The following data cover 10 crystals that contain aluminium. For each crystal they give the density of states near the Fermi level, c-axis phonon-limited resistivity at 300 K and basal-plane Drude plasma energy, calculated with PBEsol in the unnamed plane-wave code.

```
crystal	structure	DOS within 0.2 eV of the Fermi level (states/eV per atom)	c-axis phonon-limited resistivity at 300 K (μΩ cm)	basal-plane Drude plasma energy (eV)
TiAl2Ir	I-4m2	0.5	23	3.09
Ta2Al3Co	R-3m	0.8	32	3.51
V2AlC	R-3m	0.8	34	3.80
Al3NiIrRu	P3m1	0.4	9	4.62
TiAl2Rh	P4/mmm	0.7	35	5.18
AlCuPt2	P3m1	0.4	17	6.42
AlGaNi2	P4/mmm	0.4	9	7.33
AlCu2Ag	P-3m1	0.3	6	7.41
AlCu3	P4/mmm	0.3	4	8.82
Al3Ag	I4/mmm	0.3	7	10.32
```

The data show a tendency for the basal-plane Drude plasma energy and the density of states near the Fermi level to move in opposite directions. A crystal with a higher basal-plane Drude plasma energy mostly has a lower density of states near the Fermi level. The trend does not hold for V2AlC relative to TiAl2Ir. The basal-plane Drude plasma energy is higher for V2AlC (3.80 eV) than for TiAl2Ir (3.09 eV). The density of states near the Fermi level of V2AlC (0.8 states/eV per atom) is nonetheless higher than that of TiAl2Ir (0.5 states/eV per atom). Of the crystals listed, Al3Ag has the highest basal-plane Drude plasma energy, at 10.32 eV. The lowest basal-plane Drude plasma energy belongs to TiAl2Ir, at 3.09 eV. The mean basal-plane Drude plasma energy is 7.55 eV over the 3 crystals that contain copper. Over all other crystals it is 5.41 eV.